# Computed values of lattice parameter a, formation energy and density for crystals of space group P3_121 that contain oxygen

I used GPAW 26.7.0 with PBEsol to calculate the lattice parameter a, formation energy and density of 7 crystals of space group P3_121 that contain oxygen. The table collects the results. Unlike the other columns, the mean atomic mass comes from the formula, not from the calculations.

```
crystal   a (Å)  formation energy (eV/atom)  density (g/cm³)  mean atomic mass (u)
SnO2     5.2355                     −1.3723            5.062                    50
GeO2     4.9803                     −1.6291            4.245                    35
TiO2     5.7137                     −2.9769            2.241                    27
SiO2     4.9513                     −2.7692            2.586                    20
AlNO4    4.4124                     −1.0659            2.954                    17
CO2      4.0221                     −0.8791            3.413                    15
B2O3     4.3458                     −2.4208            2.548                    14
```

Where the lattice parameter a is larger, the mean atomic mass tends to be higher too. One deviation concerns TiO2 and SnO2: with 5.7137 Å against 5.2355 Å, TiO2 has the larger lattice parameter a, yet its mean atomic mass, 27 u, is lower than the 50 u of SnO2. With a lattice parameter a of 4.9803 Å for GeO2 and 4.9513 Å for SiO2, the two are close in lattice parameter a. Their mean atomic mass, however, is 35 u and 20 u.